## Band gaps of crystals of three elements

For 20 crystals of three elements, the band gaps were calculated at the HSE06 level using VASP 6.6.1. The results are collected in the following table. These calculations start from structures relaxed with PBEsol. The mean atomic mass column is derived from the formula of each crystal, not calculated.

```json
[
  {"crystal": "KHF2", "structure": "I4/mcm", "band gap (eV)": 9.40, "mean atomic mass (u)": 19.53},
  {"crystal": "SrZrO3", "structure": "R3m", "band gap (eV)": 5.07, "mean atomic mass (u)": 45.37},
  {"crystal": "ZrGe3O8", "structure": "Pm", "band gap (eV)": 4.84, "mean atomic mass (u)": 36.43},
  {"crystal": "Ce2ZrO6", "structure": "P-3m1", "band gap (eV)": 3.50, "mean atomic mass (u)": 51.94},
  {"crystal": "VPO5", "structure": "C2/m", "band gap (eV)": 3.28, "mean atomic mass (u)": 23.13},
  {"crystal": "Al3InN4", "structure": "P3m1", "band gap (eV)": 2.60, "mean atomic mass (u)": 31.47},
  {"crystal": "ZnAl2Se4", "structure": "spinel", "band gap (eV)": 2.52, "mean atomic mass (u)": 62.18},
  {"crystal": "TiSiC2", "structure": "R3m", "band gap (eV)": 2.08, "mean atomic mass (u)": 24.99},
  {"crystal": "TiSi2C3", "structure": "P3m1", "band gap (eV)": 1.93, "mean atomic mass (u)": 23.34},
  {"crystal": "Cd3HgS4", "structure": "P-43m", "band gap (eV)": 1.73, "mean atomic mass (u)": 83.26},
  {"crystal": "Al4SbAs3", "structure": "Cm", "band gap (eV)": 1.73, "mean atomic mass (u)": 56.81},
  {"crystal": "CaLiSb", "structure": "P4/nmm", "band gap (eV)": 1.47, "mean atomic mass (u)": 56.26},
  {"crystal": "HfAlAu", "structure": "half-Heusler", "band gap (eV)": 0.98, "mean atomic mass (u)": 134.15},
  {"crystal": "Si3Ge3Sn2", "structure": "Cm", "band gap (eV)": 0.80, "mean atomic mass (u)": 67.45},
  {"crystal": "YNiBi", "structure": "half-Heusler", "band gap (eV)": 0.33, "mean atomic mass (u)": 118.86},
  {"crystal": "ScAuSn", "structure": "half-Heusler", "band gap (eV)": 0.32, "mean atomic mass (u)": 120.21},
  {"crystal": "TiWTe8", "structure": "P422", "band gap (eV)": 0.00, "mean atomic mass (u)": 125.25},
  {"crystal": "GePbAs2", "structure": "Fdd2", "band gap (eV)": 0.00, "mean atomic mass (u)": 107.42},
  {"crystal": "PtGe2Se3", "structure": "Immm", "band gap (eV)": 0.00, "mean atomic mass (u)": 96.21},
  {"crystal": "SrMn2As2", "structure": "P-3m1", "band gap (eV)": 0.00, "mean atomic mass (u)": 69.47}
]
```

Crystals with a larger band gap tend to have a lower mean atomic mass. The trend does not hold for every pair. HfAlAu has the larger band gap (0.98 eV against 0.00 eV), yet its mean atomic mass is higher than that of SrMn2As2 (134.15 u against 69.47 u).